**Table: density of states near the Fermi level and work function of films with (001) faces**

Here you find 13 films with (001) faces, each with its density of states near the Fermi level and work function. These numbers come from LDA calculations run in Quantum ESPRESSO 7.5. Before these calculations, all structures were relaxed with PBE.

| crystal | crystal structure | film | DOS within 0.2 eV of the Fermi level (states/eV per atom) | work function (eV) |
|---|---|---|---|---|
| InCuHg2P2(001) | – | 7 Å, Hg at the surface | 0.50 | 5.3 |
| Au2Mo3(001) | – | 8 Å, Au at the surface | 0.95 | 5.4 |
| NiSi(001) | Pnma | 11.3 Å | 0.41 | 4.7 |
| HfC(001) | rock salt | 4.7 Å | 0.13 | 3.5 |
| ZrN(001) | rock salt | 13.8 Å | 0.31 | 2.7 |
| WSi2(001) | I4/mmm | 11.8 Å | 0.53 | 4.7 |
| V2Ni3H5(001) | – | 9 Å, V at the surface | 0.68 | 4.5 |
| ZrC(001) | rock salt | 7.1 Å | 0.19 | 4.2 |
| Cu2As(001) | P4/nmm | 5.9 Å | 0.46 | 5.3 |
| ZrSi(001) | Cmcm | 9.4 Å | 0.33 | 3.8 |
| Ta2NbC3(001) | I4/mmm | 20.2 Å | 0.31 | 4.1 |
| Mo(001) | – | 8 Å, Mo at the surface | 1.41 | 4.3 |
| NaHg(001) | Cmcm | 10.7 Å | 0.38 | 3.2 |

- On the whole, a higher density of states near the Fermi level tends to come with a larger work function.
- Mo(001) and Cu2As(001) go against this tendency. With a density of states near the Fermi level of 1.41 states/eV per atom, Mo(001) is above Cu2As(001) (0.46 states/eV per atom), while the work function of Mo(001), 4.3 eV, is smaller than that of Cu2As(001), 5.3 eV.
- A further case that runs against the tendency: NaHg(001) has a higher density of states near the Fermi level than ZrC(001) (0.38 states/eV per atom and 0.19 states/eV per atom), and still its work function is smaller, at 3.2 eV compared with 4.2 eV for ZrC(001).
- Mo(001) has the highest density of states near the Fermi level of all entries (1.41 states/eV per atom), while HfC(001) has the lowest (0.13 states/eV per atom).